### Fermi velocity and maximum atomic spin moment of crystals that contain silver

The table lists Fermi velocity and maximum atomic spin moment for 6 crystals that contain silver, calculated with LDA in GPAW 26.7.0. All geometries come from a prior relaxation with PBE. The column of mean atomic mass was taken from the formulas, not computed.

\begin{tabular}{lrrr}
\hline
crystal & mean atomic mass (u) & mean Fermi velocity (×10⁵ m/s) & max. spin moment of an atom (μB) \\
\hline
MnAl2Ag (P4/mmm) & 54 & 3.804 & 1.9 \\
Ga2FeAg (Amm2) & 76 & 3.236 & 2.2 \\
AlCoAg (P3m1) & 65 & 3.015 & 1.0 \\
CuAgPtIr (P3m1) & 140 & 2.863 & 0.0 \\
TiAlCoAg (P4mm) & 60 & 2.552 & 0.0 \\
TiCoNiAg (P4mm) & 68 & 2.430 & 0.0 \\
\hline
\end{tabular}

Crystals with a higher Fermi velocity mostly have a larger maximum atomic spin moment as well. The trend breaks for MnAl2Ag and Ga2FeAg. Although the Fermi velocity of MnAl2Ag is higher, at 3.804 ×10⁵ m/s against 3.236 ×10⁵ m/s, its maximum atomic spin moment of 1.9 μB is smaller than the 2.2 μB of Ga2FeAg. The 3 crystals that contain cobalt have a mean maximum atomic spin moment of 0.3 μB, the others one of 1.4 μB.